**Calculated band gaps of crystals of space group R3m**

I calculated the band gaps for 9 crystals of space group R3m with HSE06, using VASP 6.6.1, and list the results below. Before these calculations, I relaxed all structures with PBE. Note on the table: the mean atomic mass is taken from the formula and is not a calculated quantity.

| crystal | mean atomic mass (u) | band gap (eV) |
|---|---|---|
| SrTiSnPbO6 | 55.74 | 4.33 |
| Al2Ga3P5 | 41.80 | 2.32 |
| AlAuAsCl | 83.58 | 1.80 |
| AlAuAsBr | 94.69 | 1.77 |
| AlAuAsI | 106.44 | 1.75 |
| MgPbSeS | 85.63 | 1.36 |
| CdPbTeSe | 131.55 | 0.63 |
| Si5GeSn2 | 56.31 | 0.52 |
| GaInSb2 | 107.02 | 0.00 |

SrTiSnPbO6 has the largest band gap in the table, at 4.33 eV, and GaInSb2 the smallest, at 0.00 eV. As a rule, a larger band gap goes with a lower mean atomic mass here, with some exceptions. The tendency does not hold for AlAuAsBr and Si5GeSn2. Although AlAuAsBr has the larger band gap, 1.77 eV compared with 0.52 eV, its mean atomic mass of 94.69 u is higher than the 56.31 u of Si5GeSn2. Down the group, the band gap drops steadily: AlAuAsCl 1.80 eV, AlAuAsBr 1.77 eV, AlAuAsI 1.75 eV.